### Density of states near the Fermi level and density across a set of crystals that contain platinum

The table below gives the density of states near the Fermi level and density of 12 crystals that contain platinum, calculated with optB88-vdW in SIESTA. Do not confuse the mean atomic mass with the calculated values. It is taken from the formula.

| crystal | structure | mean atomic mass (u) | DOS within 0.2 eV of the Fermi level (states/eV per atom) | density (g/cm³) |
|---|---|---|---|---|
| CoPt3 | Cu3Au type | 161.04 | 1.47 | 18.146 |
| AlPt3 | Cu3Au type | 153.06 | 0.73 | 16.697 |
| Pt2B | Pnnm | 133.66 | 0.23 | 16.516 |
| GaPt5P | P4/mmm | 153.73 | 0.17 | 16.265 |
| InPt5P | P4/mmm | 160.17 | 0.20 | 16.217 |
| AlPt5P | P4/mmm | 147.62 | 0.15 | 15.777 |
| NiPtRu2 | P2/m | 113.98 | 1.58 | 13.780 |
| NiPt3Si3Ge | Pm | 100.10 | 0.30 | 10.863 |
| La2In3Pt3 | Amm2 | 150.94 | 0.48 | 10.623 |
| La2GaPt2As | Imm2 | 135.44 | 0.47 | 9.572 |
| Li2GaPt | F-43m | 69.67 | 0.35 | 8.185 |
| CoPtSi4 | P4/mmm | 61.06 | 0.23 | 6.798 |

- In most cases, going to a crystal with a higher density also brings a higher mean atomic mass.
- Pt2B and La2In3Pt3 run against this: Pt2B has the higher density (16.516 g/cm³ against 10.623 g/cm³), yet its mean atomic mass is lower (133.66 u against 150.94 u).
- For La2In3Pt3 the atoms are heavier than for Pt2B, but they also take up more room, 23.595 Å³ per atom against 13.438 Å³. Because density is mean atomic mass over volume per atom, the larger volume explains why La2In3Pt3 is the less dense of the two.
- The series AlPt5P 15.777 g/cm³, GaPt5P 16.265 g/cm³, InPt5P 16.217 g/cm³ changes one element within its group, and the density goes up at some steps and down at others.